Using GPAW 26.7.0 with HSE06@PBE, we obtained the electron affinity and minimum direct gap of 11 films that contain iodine, listed below. The crystal structures were relaxed beforehand with PBE.

| crystal | crystal structure | film | electron affinity (eV) | minimum direct gap (eV) |
|---|---|---|---|---|
| NaAlAsI(110) | Fmmm | 8.8 Å | 3.473 | 1.3 |
| Ca4AsPI2(010) | C2/m | 6.5 Å | 2.527 | 1.4 |
| Cs2SnI6(111) | Fm-3m | 7.0 Å | 4.963 | 1.5 |
| AgIO4(110) | I-42m | 3.7 Å | 5.482 | 3.2 |
| CsTlI2(10-10) | P-3m1 | 18.0 Å | 2.515 | 3.7 |
| Na5I2Cl3(100) | C2/m | 6.1 Å | 2.354 | 4.0 |
| LiPbIO(010) | C2/m | 4.1 Å | 1.944 | 4.1 |
| RbNaHI(110) | P4mm | 6.1 Å | 1.173 | 4.2 |
| KNa2I3(001) | – | 11 Å, Na at the surface | 2.543 | 4.2 |
| BaI2(001) | Pnma | 21.7 Å | 1.994 | 4.5 |
| Sr2IBrCl2(11-20) | R3m | 4.8 Å | 1.995 | 5.1 |

Among these crystals, Sr2IBrCl2(11-20) has the largest minimum direct gap (5.1 eV) and NaAlAsI(110) the smallest (1.3 eV). The minimum direct gap and the electron affinity broadly move in opposite directions: where the minimum direct gap is larger, the electron affinity is mostly smaller. For KNa2I3(001) and Na5I2Cl3(100) the pattern is reversed: KNa2I3(001) leads in minimum direct gap (4.2 eV against 4.0 eV), yet its electron affinity is larger (2.543 eV against 2.354 eV).